# Crystals of four elements compared by formation energy, density, volume per atom and net spin moment per atom

Each of the 10 crystals of four elements in the table has its formation energy, density, volume per atom and net spin moment per atom listed, as calculated with r2SCAN+rVV10 in the unnamed code.

| crystal | formation energy (eV/atom) | density (g/cm³) | volume per atom (Å³) | net moment per atom (μB) |
|---|---|---|---|---|
| SrYFe2O5 (P4/mmm) | -2.571 | 5.6 | 12.08 | 0.940 |
| Cr2SiGeS6 (R3) | -0.828 | 3.4 | 19.19 | 0.600 |
| Cr2SiGeSe6 (R3) | -0.623 | 5.1 | 22.29 | 0.600 |
| Cr2SiGeTe6 (R3) | -0.312 | 5.7 | 28.14 | 0.600 |
| ScFeBi2O6 (R3) | -2.055 | 7.9 | 12.95 | 0.500 |
| Sr2TiFeO6 (P4/mmm) | -2.934 | 5.4 | 11.46 | 0.380 |
| CaLa2MnO6 (R-3) | -3.251 | 6.1 | 12.87 | 0.300 |
| Hf2VWO8 (Cmmm) | -3.075 | 8.5 | 11.78 | 0.250 |
| CoAuH4O4 (P-1) | -0.867 | 5.7 | 9.48 | 0.219 |
| ScTi2BiO6 (R3) | -2.843 | 6.3 | 11.70 | 0.200 |

For the net spin moment per atom, the two ends of the table are ScTi2BiO6 at 0.200 μB and SrYFe2O5 at 0.940 μB. In most pairs, the crystal with the larger net spin moment per atom also has the larger volume per atom. The tendency does not hold for SrYFe2O5 and Cr2SiGeS6. The net spin moment per atom of SrYFe2O5 is larger, at 0.940 μB against 0.600 μB, but its volume per atom is smaller: 12.08 Å³ against 19.19 Å³. For the 3 crystals that contain iron, the mean net spin moment per atom is 0.607 μB. For all other crystals it is 0.396 μB.